Calculations with MACE-MPA-0 in MACE 0.3.16 supplied the density, mean nearest-neighbour distance and formation energy shown for the 16 crystals that contain oxygen in this table. The column of mean atomic masses is derived from the formulas and is independent of the calculations.

\begin{tabular}{lrrrr}
\hline
crystal & mean atomic mass (u) & density (g/cm³) & mean nearest-neighbour distance (Å) & formation energy (eV/atom) \\
\hline
Lu2TaAsO8 (Cm) & 61 & 8.377 & 1.94 & -2.8526 \\
SnPbO3 (R32) & 75 & 8.041 & 2.18 & -1.4608 \\
LaAlBi2O6 (R3) & 68 & 7.638 & 2.08 & -2.2627 \\
SrHfO3 (P4mm) & 63 & 7.337 & 2.21 & -3.5230 \\
HfSiO4 (Pmn2\_1) & 45 & 7.329 & 1.87 & -3.0962 \\
HfSiO4 (I4\_1/amd) & 45 & 6.806 & 1.72 & -3.3709 \\
PbSbPO6 (P312) & 51 & 6.290 & 1.87 & -1.7320 \\
Ba2LaTi3O8 (P4/mmm) & 49 & 5.945 & 2.16 & -3.1625 \\
Ti2SiPbO6 (P4/mmm) & 43 & 5.856 & 2.12 & -2.1334 \\
Ba2ScNbO6 (Amm2) & 51 & 5.740 & 2.16 & -3.1729 \\
Ba8Sb4H2O (I4/mmm) & 107 & 5.063 & 2.97 & -1.1893 \\
YAlO3 (R-3) & 33 & 4.711 & 1.99 & -3.3175 \\
ZrTiSi2O8 (I-4m2) & 27 & 4.185 & 1.71 & -3.0784 \\
YSc2AlO6 (P-6m2) & 30 & 3.963 & 2.03 & -3.3404 \\
GeO2 (P4\_12\_12) & 35 & 3.596 & 1.76 & -1.7929 \\
GeSnO4 (P6\_3mc) & 43 & 2.769 & 1.77 & -1.5086 \\
\hline
\end{tabular}

The highest density in the set belongs to Lu2TaAsO8 (8.377 g/cm³), and the lowest belongs to GeSnO4 (2.769 g/cm³). On the whole, the mean atomic mass follows the density. Where the density is higher, the mean atomic mass is usually higher too. Compare HfSiO4 (Pmn2_1) with Ba8Sb4H2O. The former has the higher density, 7.329 g/cm³ against 5.063 g/cm³, but its mean atomic mass is lower, 45 u against 107 u. Ba8Sb4H2O is less dense than HfSiO4 (Pmn2_1) despite its heavier atoms, and the reason is the room each atom takes up: 35.06 Å³ against 10.22 Å³. The 3 crystals that contain hafnium have a mean density of 7.157 g/cm³, while the remaining ones average 5.552 g/cm³.